This table holds calculated values, not measured ones: the work function and surface energy of 18 films that contain silicon, obtained with PBEsol in VASP 6.6.1.

\begin{tabular}{lrrrr}
\hline
crystal & crystal structure & film & work function (eV) & surface energy (J/m²) \\
\hline
Si2GeC(11-20) & R3m & 6.7 Å & 4.54 & 0.8 \\
LaMnSi(100) & P4/nmm & 4.0 Å & 2.91 & 1.5 \\
Pt2Si(101) & I4/mmm & 13.1 Å & 5.01 & 1.5 \\
IrSi(001) & P2\_13 & 7.1 Å & 4.79 & 1.6 \\
BSi2As(110) & I-42d & 7.2 Å & 4.67 & 1.6 \\
HfTiSi(001) & Cmcm & 10.7 Å & 3.92 & 1.6 \\
ZrSi2(001) & Cmcm & 11.0 Å & 4.30 & 1.7 \\
PtSi(100) & Pnma & 16.8 Å & 5.08 & 1.7 \\
PdSi(100) & Pnma & 5.5 Å & 4.98 & 1.8 \\
Ni3Pd2PtSi3(010) & Amm2 & 21.0 Å & 4.83 & 2.0 \\
NbFeCoSi(110) & F-43m & 4.1 Å & 4.29 & 2.2 \\
HfTiSi2(11-20) & R-3m & 3.8 Å & 4.49 & 2.2 \\
WSiC2(11-20) & P3m1 & 7.7 Å & 4.64 & 2.2 \\
NiRuSi(10-10) & P-62m & 17.3 Å & 5.05 & 2.3 \\
TaWSi4(010) & Cmmm & 11.9 Å & 4.36 & 2.5 \\
VSi2(11-20) & P6\_222 & 7.5 Å & 4.44 & 2.5 \\
SiC(11-20) & P3m1 & 4.6 Å & 4.89 & 2.7 \\
WMoSi4(010) & Cmmm & 15.6 Å & 4.49 & 2.7 \\
\hline
\end{tabular}

The surface energy and the work function do not appear to be related in any clear way here.